# Crystals with the rock-salt structure: density and lattice parameter a

The table lists density and lattice parameter a for 7 crystals with the rock-salt structure, calculated with LDA in ABINIT. The mean atomic mass follows directly from each formula and is not an output of the calculations.

```
crystal  density (g/cm³)  a (Å)  mean atomic mass (u)
LaTe                6.93   6.34                133.25
YTe                 6.56   6.03                108.25
AlCl                2.10   5.83                 31.22
SmS                 6.83   5.62                 91.21
YbP                 8.19   5.49                102.01
MgS                 2.77   5.13                 28.18
LiH                 0.88   3.91                  3.97
```

The largest lattice parameter a belongs to LaTe, at 6.34 Å, and the smallest lattice parameter a to LiH, at 3.91 Å. Crystals with a higher mean atomic mass tend to have a larger lattice parameter a. Not every pair fits. Although the mean atomic mass of YbP is higher than that of AlCl (102.01 u, 31.22 u), its lattice parameter a, 5.49 Å, is smaller than the 5.83 Å of AlCl.